For 18 crystals of space group P3m1, the volume per atom and elastic constant C44 given here were calculated with PET-MAD-S 1.6, using UPET.

```
crystal      volume per atom (Å³)  C44 (GPa)
Zr3Mo3C2N4                  11.51      164.4
TaNb2CN2                    11.11      157.8
Nb4As3C                     15.98      147.0
InB3N4                       7.95      120.8
Ta2NbSiC4                   13.18       83.2
AlB5As2P4                   13.58       83.1
Al2Ga3InN6                  11.72       82.5
Sc3Al3Ga2N8                 12.11       56.3
YAlIn2N4                    14.94       33.9
GaAlAs2                     22.89       32.5
Ga4Sb2AsP                   25.14       30.0
GaIn2B3Sb6                  24.68       27.3
GaBBi2                      26.23       27.3
Al3In3Sb4P2                 28.96       22.3
MgZn2AsP                    18.21       20.6
MgCdHgS3                    24.74       14.1
Ca2AsCl                     29.94        3.0
CuAuPd2Sn                   17.96        2.1
```

Of all entries, the elastic constant C44 is highest for Zr3Mo3C2N4 and lowest for CuAuPd2Sn, the values being 164.4 GPa and 2.1 GPa respectively. Crystals with a higher elastic constant C44 tend, on the whole, to have a smaller volume per atom. An exception is GaBBi2 compared with CuAuPd2Sn: its elastic constant C44 is higher, 27.3 GPa against 2.1 GPa, yet its volume per atom, 26.23 Å³, is larger than the 17.96 Å³ of CuAuPd2Sn.